### Mean nearest-neighbour distance and density of states near the Fermi level of sheets that contain sodium

In this example, 6 sheets that contain sodium are compared. Their mean nearest-neighbour distance and density of states near the Fermi level were calculated with PBEsol, using VASP.

| crystal | mean nearest-neighbour distance (Å) | DOS within 0.2 eV of the Fermi level (states/eV per atom) |
|---|---|---|
| NaGaTeSe | 2.734 | 1.1 |
| NaGaSe2 | 2.656 | 1.3 |
| NaGaSeS | 2.570 | 1.4 |
| Na3Ga3Te2Se4 | 2.549 | 0.3 |
| NaTa2S4 | 2.509 | 0.3 |
| NaC12 | 1.526 | 0.2 |

The largest mean nearest-neighbour distance in the table is found for NaGaTeSe (2.734 Å), and the smallest mean nearest-neighbour distance for NaC12 (1.526 Å). In general, the mean nearest-neighbour distance tends to be larger where the density of states near the Fermi level is higher. This is a tendency, not a strict rule. The trend does not hold everywhere. Compared with NaGaTeSe, NaGaSeS has a higher density of states near the Fermi level (1.4 states/eV per atom against 1.1 states/eV per atom), but its mean nearest-neighbour distance is smaller (2.570 Å against 2.734 Å).